Calculated surface energy and electron affinity for films with (001) faces

Here we have 8 films with (001) faces, and for each one the table lists the surface energy and electron affinity, which we calculated with r2SCAN in VASP.

| crystal | crystal structure | film | surface energy (J/m²) | electron affinity (eV) |
|---|---|---|---|---|
| ZnS(001) | P4_2/mnm | 7.6 Å | 0.572 | 3.3 |
| Ta2CoO6(001) | P4_2/mnm | 4.5 Å | 2.953 | 6.9 |
| Ta2O5(001) | C2/c | 8.1 Å | 1.718 | 5.3 |
| NaSbO2(001) | C2/c | 4.4 Å | 0.403 | 2.1 |
| PbF2(001) | Pnma | 7.6 Å | 0.256 | 1.7 |
| SnO2(001) | Pbcn | 7.9 Å | 1.740 | 6.3 |
| Cd3Se2S(001) | Immm | 11.8 Å | 0.553 | 5.0 |
| RuS2(001) | Pnnm | 9.0 Å | 1.576 | 4.8 |

Among these crystals, Ta2CoO6(001) has the largest electron affinity, 6.9 eV, while PbF2(001) has the smallest, 1.7 eV. There's a tendency here. Where the surface energy is higher, the electron affinity is usually larger as well. Not every crystal fits, though. ZnS(001) has a surface energy of 0.572 J/m² against 0.553 J/m² for Cd3Se2S(001), but its electron affinity, at 3.3 eV, is smaller than the 5.0 eV of Cd3Se2S(001).